**Notes on minimum optical phonon frequency and density in crystals of space group Pmm2 that contain arsenic**

For each of 6 crystals of space group Pmm2 that contain arsenic, the minimum optical phonon frequency and density were calculated with PET-MAD-S 1.6, using UPET, and are entered in the table.

| crystal | min. optical phonon at Γ (cm⁻¹) | density (g/cm³) |
|---|---|---|
| Al4SbAs3 | 70.5 | 3.86 |
| GaIn3Sb2As2 | 42.8 | 5.58 |
| Al4SbAs2P | 72.5 | 3.58 |
| GaIn7As4P4 | 54.1 | 5.12 |
| LaPt2GeAs | -53.5 | 11.46 |
| Al4AsP3 | 103.8 | 2.71 |

Sorted by density, the crystals stand in exactly the reverse order to that by minimum optical phonon frequency, without exception. Split by whether they contain aluminium: 3 crystals do, with a mean minimum optical phonon frequency of 82.3 cm⁻¹, and the rest average 14.5 cm⁻¹. Range of minimum optical phonon frequency: from -53.5 cm⁻¹ for LaPt2GeAs up to 103.8 cm⁻¹ for Al4AsP3. Where the table shows a negative frequency, read it as imaginary. It indicates that the structure is unstable in this form. Bear in mind that some of these crystals exist only on paper. Calculations like these do not show whether they can be made.